Computed formation energies of crystals that contain tungsten

Here are 9 crystals that contain tungsten with their formation energies, calculated with PBE+D3(BJ) using VASP. As for the mean atomic mass, that is taken from the formula rather than calculated.

| crystal | structure | mean atomic mass (u) | formation energy (eV/atom) |
|---|---|---|---|
| NbWMo2S8 | P-6m2 | 60.4 | -1.020 |
| Zr2W2Se3S5 | P3m1 | 78.9 | -1.016 |
| TaW3S8 | Pmm2 | 82.4 | -0.995 |
| TaW3Se2S6 | Imm2 | 90.2 | -0.904 |
| W2SeS3 | P-6m2 | 90.5 | -0.840 |
| Nb3WSe8 | Imm2 | 91.2 | -0.769 |
| ZrWTe4 | Pmn2_1 | 130.9 | -0.356 |
| WMoTe2Se2 | Pmn2_1 | 115.5 | -0.329 |
| WSnTe2S2 | Cm | 103.6 | -0.232 |

Where the mean atomic mass is higher, the formation energy tends to be higher too. ZrWTe4 doesn't follow this. Its mean atomic mass is higher than that of WSnTe2S2 (130.9 u against 103.6 u), yet its formation energy, -0.356 eV/atom, is lower than the -0.232 eV/atom of WSnTe2S2. Of all the crystals here, WSnTe2S2 has the highest formation energy (-0.232 eV/atom) and NbWMo2S8 the lowest (-1.020 eV/atom). A mean formation energy of -0.306 eV/atom holds for the 3 crystals that contain tellurium, compared with -0.924 eV/atom for the others.